The table lists the distance to the site's neighbours and change in volume per atom of 10 point defects in crystals that contain silver. All values were calculated with MACE-MPA-0 in MACE.

| crystal | crystal structure | defect | mean distance to neighbours (Å) | change in volume (%) |
|---|---|---|---|---|
| Ag3SbS3 | R3c | Si-doped, cell of 28 atoms | 2.19 | -1.058 |
| Ca3Ag3SbAs2 | P-62m | Zn-doped, cell of 54 atoms | 3.20 | -0.239 |
| Ag | fcc | 6.25% Au | 2.94 | -0.093 |
| Na2Ag2TeSe | P4mm | As-doped, cell of 24 atoms | 2.98 | 0.044 |
| ZnCuAgSnTe4 | I-4 | Au-doped, cell of 40 atoms | 2.75 | 0.074 |
| LaAgPbSb | P4/nmm | Cd-doped, cell of 32 atoms | 3.26 | 0.423 |
| Ba2LaAg3O7 | Pmmm | 7.14% N | 2.02 | 0.605 |
| CdCuAgSiS4 | I-4 | Sb-doped, cell of 32 atoms | 2.63 | 2.309 |
| InAg3 | C2/m | 25% Pb | 3.19 | 2.988 |
| Al2CuAg | P-6m2 | 25% In | 2.93 | 3.746 |

No clear trend links the change in volume per atom to the distance to the site's neighbours in these crystals. Ag with 6.25% Au and Al2CuAg with 25% In have nearly the same distance to the site's neighbours, 2.94 Å and 2.93 Å. Their change in volume per atom differs clearly, -0.093 % against 3.746 %. The distance to the site's neighbours is largest for Cd-doped LaAgPbSb and smallest for Ba2LaAg3O7 with 7.14% N. The values are 3.26 Å and 2.02 Å.